The table below lists the density and mean nearest-neighbour distance of 14 crystals that contain indium, as calculated with PBEsol+D3(BJ) in VASP. The mean atomic mass follows from the formula and is therefore not a calculated result. These calculations do not determine whether every crystal listed can be made. Several exist only on paper.

```json
[
  {"crystal": "In2Au", "structure": "antifluorite", "density (g/cm³)": 10.560, "mean atomic mass (u)": 142.20, "mean nearest-neighbour distance (Å)": 2.7929},
  {"crystal": "In2CdO4", "structure": "spinel", "density (g/cm³)": 7.025, "mean atomic mass (u)": 58.01, "mean nearest-neighbour distance (Å)": 2.1799},
  {"crystal": "ZnIn2GeO6", "structure": "P-6m2", "density (g/cm³)": 6.508, "mean atomic mass (u)": 46.36, "mean nearest-neighbour distance (Å)": 1.9627},
  {"crystal": "InTe", "structure": "P6_3/mmc", "density (g/cm³)": 6.086, "mean atomic mass (u)": 121.21, "mean nearest-neighbour distance (Å)": 2.7804},
  {"crystal": "MgIn2O4", "structure": "spinel", "density (g/cm³)": 5.990, "mean atomic mass (u)": 45.42, "mean nearest-neighbour distance (Å)": 2.0591},
  {"crystal": "InSb", "structure": "wurtzite", "density (g/cm³)": 5.872, "mean atomic mass (u)": 118.29, "mean nearest-neighbour distance (Å)": 2.7884},
  {"crystal": "In4SbAs3", "structure": "P-43m", "density (g/cm³)": 5.792, "mean atomic mass (u)": 100.73, "mean nearest-neighbour distance (Å)": 2.6433},
  {"crystal": "Ga2In2SbAs3", "structure": "Pm", "density (g/cm³)": 5.735, "mean atomic mass (u)": 89.45, "mean nearest-neighbour distance (Å)": 2.5022},
  {"crystal": "Al2In2BiAs3", "structure": "Pm", "density (g/cm³)": 5.576, "mean atomic mass (u)": 89.67, "mean nearest-neighbour distance (Å)": 2.5090},
  {"crystal": "InCuSeS", "structure": "Pmm2", "density (g/cm³)": 5.531, "mean atomic mass (u)": 72.35, "mean nearest-neighbour distance (Å)": 2.3434},
  {"crystal": "In2AsP", "structure": "P3m1", "density (g/cm³)": 5.358, "mean atomic mass (u)": 83.88, "mean nearest-neighbour distance (Å)": 2.5488},
  {"crystal": "CuInS2", "structure": "P-4m2", "density (g/cm³)": 4.989, "mean atomic mass (u)": 60.62, "mean nearest-neighbour distance (Å)": 2.3121},
  {"crystal": "AlInAsP", "structure": "R3m", "density (g/cm³)": 4.392, "mean atomic mass (u)": 61.92, "mean nearest-neighbour distance (Å)": 2.4485},
  {"crystal": "Al3InAs4", "structure": "P-43m", "density (g/cm³)": 4.387, "mean atomic mass (u)": 61.93, "mean nearest-neighbour distance (Å)": 2.4631}
]
```

In2Au shows the highest density in the table (10.560 g/cm³), while the lowest belongs to Al3InAs4 (4.387 g/cm³). No clear connection between the density and the mean atomic mass can be seen among these crystals. The density of InTe, 6.086 g/cm³, lies close to that of MgIn2O4, 5.990 g/cm³. The mean atomic mass, however, is 121.21 u for InTe and 45.42 u for MgIn2O4.